## Ionisation energy, band gap and electron affinity of films that contain oxygen

The table lists the ionisation energy, band gap and electron affinity of 19 films that contain oxygen, as calculated with HSE06@PBE in GPAW. All crystal structures had first been relaxed with PBE before the values were calculated.

| crystal | crystal structure | film | ionisation energy (eV) | band gap (eV) | electron affinity (eV) |
|---|---|---|---|---|---|
| BaSrO2(110) | P4/mmm | 8.2 Å | 4.2 | 3.18 | 1.1 |
| KSClO3(001) | – | 7 Å, S at the surface | 6.9 | 3.58 | 3.3 |
| WPbO4(001) | I4_1/a | 6.1 Å | 8.3 | 4.93 | 3.3 |
| Ca2PbO4(010) | Pbam | 19.8 Å | 6.2 | 2.65 | 3.5 |
| TeO2(010) | P2_12_12_1 | 10.2 Å | 6.7 | 4.14 | 2.6 |
| Li2ZrO3(010) | C2/c | 9.1 Å | 6.7 | 4.94 | 1.8 |
| Ba2YTaO6(110) | Fm-3m | 9.0 Å | 6.5 | 3.74 | 2.8 |
| GeSnO4(010) | P2_1/c | 9.4 Å | 9.4 | 3.05 | 6.3 |
| SiO2(100) | rutile | 10.6 Å | 10.0 | 6.55 | 3.4 |
| KNa2AuO2(001) | Pnnm | 7.9 Å | 4.1 | 2.55 | 1.6 |
| GeO2(110) | rutile | 15.9 Å | 9.2 | 2.86 | 6.3 |
| ZnO(110) | zinc blende | 6.5 Å | 7.5 | 2.95 | 4.6 |
| ZrGeO4(010) | Cmmm | 10.1 Å | 8.2 | 2.47 | 5.8 |
| YTaO4(100) | P2_1 | 5.2 Å | 7.9 | 4.68 | 3.2 |
| SnCO4(100) | I-4 | 9.7 Å | 9.7 | 3.74 | 6.0 |
| Zr2WO6(010) | – | 8 Å, W at the surface | 6.1 | 2.75 | 3.4 |
| LaLuO3(11-20) | P3m1 | 3.8 Å | 5.8 | 4.44 | 1.4 |
| HfO2(001) | rutile | 8.1 Å | 6.5 | 4.77 | 1.7 |
| Cs2O(11-20) | R-3m | 8.5 Å | 3.1 | 1.86 | 1.3 |

Among the crystals listed, SiO2(100) has the highest ionisation energy, at 10.0 eV, and Cs2O(11-20) the lowest, at 3.1 eV. The electron affinity is mostly larger where the ionisation energy is higher. An exception is formed by YTaO4(100) and Ca2PbO4(010): the ionisation energy of YTaO4(100) (7.9 eV) is higher than that of Ca2PbO4(010) (6.2 eV), yet its electron affinity (3.2 eV) is smaller than that of Ca2PbO4(010) (3.5 eV). When the 3 crystals that contain germanium are taken separately, their mean ionisation energy is 8.9 eV, against 6.6 eV for all others.